Computed outward shift of the neighbours, defect formation energy and maximum shift of a host atom for a set of point defects in crystals that contain niobium

The data set covers 19 point defects in crystals that contain niobium. For each of them the outward shift of the neighbours, defect formation energy and maximum shift of a host atom were calculated in GPAW 26.7.0 with PBEsol, and the results are listed in the table.

```
crystal    crystal structure                                                                       defect  mean outward shift of neighbours (Å)  defect formation energy (eV)  max. shift of a host atom (Å)
TaNbO5                  Immm                                   O vacancy (next to 2 Nb), cell of 27 atoms                                  0.29                           5.9                          0.288
Ti3NbCo8               P-4m2                  Ti vacancy (next to 12 Co, 2 Nb and 2 Ti), cell of 23 atoms                                 -0.03                           3.1                          0.263
YNbSi4                  Amm2                                                  Y vacancy, cell of 29 atoms                                 -0.13                           4.0                          0.259
NbMoAs2                P-3m1                            As-on-Nb antisite (site 2 of 2), cell of 32 atoms                                  0.03                           3.6                          0.238
ScNbSi4               I4/mmm                                                 Sc vacancy, cell of 23 atoms                                 -0.13                           3.0                          0.137
TaNbW2C4                P3m1                                    W vacancy (site 1 of 2), cell of 31 atoms                                 -0.02                           1.7                          0.132
Nb2SnC              P6_3/mmc                                           C-on-Sn antisite, cell of 32 atoms                                 -0.03                           3.0                          0.130
TaNbAsP                 Imm2                                          As-on-Ta antisite, cell of 36 atoms                                  0.04                           3.7                          0.101
Li2TaNbS6                 R3                                   Li vacancy (site 1 of 2), cell of 29 atoms                                 -0.02                           3.1                          0.098
NbWS4                      –                    S vacancy (next to 2 Nb and 1 W), sheet, cell of 35 atoms                                  0.00                           2.9                          0.091
TaNb3P4                   Cm                                   Nb vacancy (site 1 of 3), cell of 23 atoms                                 -0.04                           4.9                          0.079
TiTaNbC3                I4mm                                                 Ti vacancy, cell of 29 atoms                                  0.06                           6.3                          0.076
Nb2W3                 I4/mmm                           W vacancy (next to 4 Nb and 4 W), cell of 24 atoms                                 -0.05                           3.8                          0.075
Hf5NbC6                P-3m1                                   Hf vacancy (site 3 of 3), cell of 47 atoms                                  0.06                           8.6                          0.073
NbCu2            cubic Laves                                          Nb-on-Cu antisite, cell of 24 atoms                                  0.06                          -0.7                          0.070
YNbBe2Si2              P-3m1  Si-on-Nb antisite, +2% biaxial strain in the (0001) plane, cell of 24 atoms                                 -0.02                           3.2                          0.051
Nb3Ir                  Pm-3n                                                 Ir vacancy, cell of 31 atoms                                  0.01                           5.3                          0.015
TaNb2N3                  R32  Ta-on-Nb antisite, −1% biaxial strain in the (0001) plane, cell of 24 atoms                                 -0.01                           0.1                          0.008
Ta2NbSi6                C222                                          Ta-on-Nb antisite, cell of 36 atoms                                  0.00                           0.3                          0.006
```

Splitting the table into the 4 crystals that contain silicon and all others gives mean outward shifts of the neighbours of -0.07 Å and 0.02 Å, respectively. In this table, the outward shift of the neighbours and the maximum shift of a host atom show no clear relation to each other. Only neutral defects are included, and their energies are stated for atoms exchanged with the pure elements.